**Elemental crystals compared by density of states near the Fermi level and Fermi velocity**

For 10 elemental crystals, the density of states near the Fermi level and Fermi velocity were calculated with PBE+D3(BJ) in VASP 6.6.1. The results are listed in the table below.

| crystal | DOS within 0.2 eV of the Fermi level (states/eV per atom) | mean Fermi velocity (×10⁵ m/s) |
|---|---|---|
| Ba (fcc) | 1.674 | 2.63 |
| Rb (fcc) | 0.897 | 7.18 |
| K (fcc) | 0.747 | 8.14 |
| Sb (hcp) | 0.662 | 11.30 |
| Sn (bcc) | 0.574 | 14.91 |
| Te (Pm-3m) | 0.541 | 16.19 |
| S (Pbam) | 0.490 | 7.33 |
| Se (Pm-3m) | 0.479 | 16.35 |
| S (R-3m) | 0.441 | 14.97 |
| Ag (bcc) | 0.280 | 13.78 |

The Fermi velocity is highest for Se (16.35 ×10⁵ m/s) and lowest for Ba (2.63 ×10⁵ m/s). Crystals with a higher Fermi velocity tend to have a lower density of states near the Fermi level. Compare Te (Fermi velocity 16.19 ×10⁵ m/s, density of states near the Fermi level 0.541 states/eV per atom) with Ag (Fermi velocity 13.78 ×10⁵ m/s, density of states near the Fermi level 0.280 states/eV per atom). The Fermi velocity is higher for Te, but the density of states near the Fermi level is higher, contrary to the tendency.